# Density and volume per atom across crystals that contain nickel

For 8 crystals that contain nickel, the density and volume per atom given here were computed with PBE, using VASP 6.6.1. The column of mean atomic masses is derived from the formulas and is independent of the calculations.

| crystal | structure | density (g/cm³) | volume per atom (Å³) | mean atomic mass (u) |
|---|---|---|---|---|
| Ni2PdPtGe4 | Pm | 9.6 | 15.3 | 88.68 |
| ZrTi2NiSi4 | Pm | 5.0 | 15.0 | 44.75 |
| Ni3IrSi8 | Cmmm | 5.9 | 14.0 | 49.41 |
| NiP2 | Pnnm | 4.8 | 13.9 | 40.21 |
| Ni2Ir2SiGe | P-6m2 | 13.0 | 12.8 | 100.42 |
| Fe2Ni3Pd2Ru | Pmm2 | 9.8 | 12.8 | 75.21 |
| Ni2CuW | Heusler | 12.3 | 12.3 | 91.19 |
| NiCu | P3m1 | 8.9 | 11.4 | 61.12 |

There is a broad tendency for the density to follow the mean atomic mass, so that a higher mean atomic mass mostly comes with a higher density. Among the crystals that break the pattern are Ni2PdPtGe4 and Fe2Ni3Pd2Ru, where a higher mean atomic mass for Ni2PdPtGe4 (88.68 u against 75.21 u) goes with a lower density (9.6 g/cm³ against 9.8 g/cm³). At 13.0 g/cm³, the density of Ni2Ir2SiGe is the highest listed, whereas that of NiP2, at 4.8 g/cm³, is the lowest.

With PBE, calculated volumes are typically somewhat larger than measured values, so the densities come out slightly low.